Calculated minimum direct gaps are tabulated for 15 crystals of space group C2/m. Calculations were done with r2SCAN in GPAW 26.7.0. No calculation was needed for the mean atomic mass, which follows directly from the formula.

| crystal | mean atomic mass (u) | minimum direct gap (eV) |
|---|---|---|
| Mg5ZnO6 | 23.57 | 4.76 |
| Sc2O3 | 27.58 | 4.48 |
| Mg4HfSiO8 | 30.84 | 4.19 |
| V2CdO6 | 34.48 | 2.90 |
| LuYSi2O7 | 39.28 | 5.37 |
| V2Cd2O7 | 39.88 | 3.04 |
| Cd2GeSn2O8 | 50.99 | 1.32 |
| La2YCu3O6 | 54.45 | 2.87 |
| ZrHfO4 | 55.62 | 4.93 |
| Sr2TaInO6 | 56.70 | 4.64 |
| TiPt2SnS8 | 67.77 | 0.96 |
| ScTaPb2O6 | 73.63 | 2.84 |
| Ge6Te3Se2S | 84.05 | 0.31 |
| ZnCd5Se6 | 91.77 | 0.53 |
| ZrPtSn2Se8 | 96.29 | 0.45 |

The minimum direct gap ranges from 0.31 eV for Ge6Te3Se2S to 5.37 eV for LuYSi2O7. A larger minimum direct gap mostly goes with a lower mean atomic mass here. Compare ZrHfO4 (minimum direct gap 4.93 eV, mean atomic mass 55.62 u) with V2CdO6 (minimum direct gap 2.90 eV, mean atomic mass 34.48 u). ZrHfO4 has the larger minimum direct gap, yet the higher mean atomic mass. The 11 crystals that contain oxygen have a mean minimum direct gap of 3.76 eV, the others a mean of 0.56 eV.